The table below gives the volume per atom and density of 9 crystals that contain sulfur, calculated with PET-OMAD-S in UPET 0.3.1. The mean atomic mass in the table is not a result of the calculations. It follows directly from the formula.

```
crystal                   volume per atom (Å³)  density (g/cm³)  mean atomic mass (u)
Be4CdS5 (R3m)                             16.0             3.21                 30.88
Be4TeS3 (P-43m)                           16.0             3.36                 32.48
Ti4SeS7 (R3m)                             18.8             3.65                 41.24
SiGe3S8 (R-3m)                            18.3             3.80                 41.87
KTaS3 (cubic perovskite)                  22.2             4.73                 63.25
HfTiS4 (Cmmm)                             20.5             4.79                 59.10
MgSnPb3S5 (I4mm)                          24.0             6.39                 92.49
Cd2TeS (R-3m)                             23.2             6.87                 96.12
Hg3SeS2 (Imm2)                            26.4             7.80                124.14
```

There is a general tendency for the mean atomic mass to be higher where the volume per atom is larger. This does not hold for Ti4SeS7 and SiGe3S8. The volume per atom of Ti4SeS7 is larger, at 18.8 Å³ against 18.3 Å³, but its mean atomic mass is lower, at 41.24 u against 41.87 u.